For 8 crystals of space group P-4m2 that contain nitrogen, the net spin moment per atom and lattice parameter a were calculated with PBE, using GPAW 26.7.0. The results are collected in the table that follows. The column for mean atomic mass stands apart from the others, since it is obtained from the formula alone. A calculation of this type cannot establish that a crystal can be made, and some of those considered here are so far known only from theory.

| crystal | net moment per atom (μB) | a (Å) | mean atomic mass (u) |
|---|---|---|---|
| KCrCuN2 | 0.399 | 3.55 | 37 |
| Mn3NiN | 0.001 | 3.83 | 48 |
| RbScCuN2 | 0.128 | 3.86 | 44 |
| Mn3CuN | 0.000 | 3.88 | 48 |
| RbScFeN2 | 0.440 | 3.88 | 43 |
| Mn3PdN | 0.000 | 3.95 | 57 |
| Mn3SnN | 0.000 | 3.96 | 60 |
| Mn3AgN | 0.000 | 4.01 | 57 |

A higher mean atomic mass usually goes along with a larger lattice parameter a, although the pattern is not strict. One departure from the rule concerns Mn3NiN and RbScFeN2. Although Mn3NiN has the higher mean atomic mass (48 u, compared with 43 u), its lattice parameter a of 3.83 Å is smaller than the 3.88 Å of RbScFeN2.

The spread in lattice parameter a is bounded by KCrCuN2, at 3.55 Å, and Mn3AgN, at 4.01 Å. Averaged over the 5 crystals that contain manganese, the lattice parameter a is 3.93 Å. For the remainder, the average is 3.76 Å.